# Density, mean nearest-neighbour distance and band gap: crystals of space group Fm-3m

Here are 8 crystals of space group Fm-3m. The density, mean nearest-neighbour distance and band gap in each row come from vdW-DF-cx calculations run in SIESTA 5.4.2.

```
crystal     density (g/cm³)  mean nearest-neighbour distance (Å)  band gap (eV)
Rb2NaYF6                3.7                                2.377          6.764
Rb2TeBr6                4.2                                2.975          1.734
Cs2AgBiCl6              4.2                                2.900          1.704
Cu6PtAs                10.7                                2.615          0.000
Cs2InAgCl6              4.0                                2.798          0.872
CaSnF6                  2.9                                2.039          5.070
RbW2O6                  7.7                                2.039          0.000
BaCaNb2O6               5.7                                2.191          0.000
```

Crystals with a larger band gap mostly have a lower density. Rb2TeBr6 and Cs2InAgCl6 go against this. Rb2TeBr6 has the larger band gap, 1.734 eV to 0.872 eV, while its density of 4.2 g/cm³ is higher than the 4.0 g/cm³ of Cs2InAgCl6.